**Table of density of states near the Fermi level and maximum shift of a host atom for point defects in crystals that contain indium**

The table lists the density of states near the Fermi level and maximum shift of a host atom of 8 point defects in crystals that contain indium. All values were calculated with r2SCAN in VASP 6.6.1.

```
crystal,crystal structure,defect,DOS within 0.4 eV of the Fermi level (states/eV per atom),max. shift of a host atom (Å)
GaInAsN,P3m1,"As vacancy, cell of 35 atoms",0.09,0.32
Al3InC3,P-6m2,"Al interstitial, cell of 29 atoms",0.12,0.24
AlInB2P4,R3m,"In vacancy, cell of 31 atoms",0.13,0.74
In3AsPN,P3m1,"N vacancy, cell of 23 atoms",0.17,0.52
GaInSb2,R3m,"Li interstitial, cell of 29 atoms",0.17,0.14
LiIn,CsCl type,"Li-on-In antisite, cell of 32 atoms",0.29,0.04
Hf2InC,P6_3/mmc,"Hf vacancy, cell of 31 atoms",0.40,0.12
In2TeSe,R-3m,"Se-on-Te antisite, cell of 28 atoms",0.46,0.10
```

A higher density of states near the Fermi level tended to go with a smaller maximum shift of a host atom in this table. An example that did not follow was the In vacancy in AlInB2P4 against the As vacancy in GaInAsN. The density of states near the Fermi level was 0.13 states/eV per atom for the In vacancy in AlInB2P4 and 0.09 states/eV per atom for the As vacancy in GaInAsN, yet the maximum shift of a host atom of the In vacancy in AlInB2P4 (0.74 Å) was larger than that of the As vacancy in GaInAsN (0.32 Å). Of all entries, the In vacancy in AlInB2P4 had the largest maximum shift of a host atom, at 0.74 Å, and the Li-on-In antisite in LiIn the smallest, at 0.04 Å.